## Computed mean nearest-neighbour distances in crystals that contain magnesium

The table below lists the mean nearest-neighbour distances of 11 crystals that contain magnesium, which I calculated with PET-OMat-S in UPET 0.3.1. The column with the mean atomic mass needs no calculation, since the formula already fixes it.

\begin{tabular}{lrrr}
\hline
crystal & structure & mean nearest-neighbour distance (Å) & mean atomic mass (u) \\
\hline
MgAl3B8 & C2/m & 1.9536 & 15.98 \\
MgSO4 & I-4 & 1.5601 & 20.06 \\
LiMgP & half-Heusler & 2.6004 & 20.74 \\
MgF2 & P4\_2/mnm & 2.0137 & 20.77 \\
MgCu3O4 & Amm2 & 1.9361 & 34.87 \\
MgZn3O4 & Pm & 1.9962 & 35.56 \\
Mg2ZnCdO4 & P-4m2 & 2.0282 & 36.30 \\
Mg3SnTe2S2 & P4/mmm & 2.7631 & 63.87 \\
MgRhAs2 & R3m & 2.4226 & 69.26 \\
MgCu2SnSe4 & I-42m & 2.4817 & 73.25 \\
Mg4CdTe5 & R3m & 2.8244 & 84.76 \\
\hline
\end{tabular}

As a rough rule, the larger the mean nearest-neighbour distance, the higher the mean atomic mass, with some exceptions. Not every pair fits. For LiMgP and MgZn3O4 the mean nearest-neighbour distance is 2.6004 Å and 1.9962 Å, the mean atomic mass 20.74 u and 35.56 u, so LiMgP has the lower mean atomic mass in spite of its larger mean nearest-neighbour distance.

Likewise, Mg3SnTe2S2 has a larger mean nearest-neighbour distance than MgCu2SnSe4, at 2.7631 Å compared with 2.4817 Å, while its mean atomic mass, 63.87 u, is lower than that of MgCu2SnSe4, which is 73.25 u. If we sort the table by mean nearest-neighbour distance, MgSO4 comes at one end with 1.5601 Å and Mg4CdTe5 at the other with 2.8244 Å.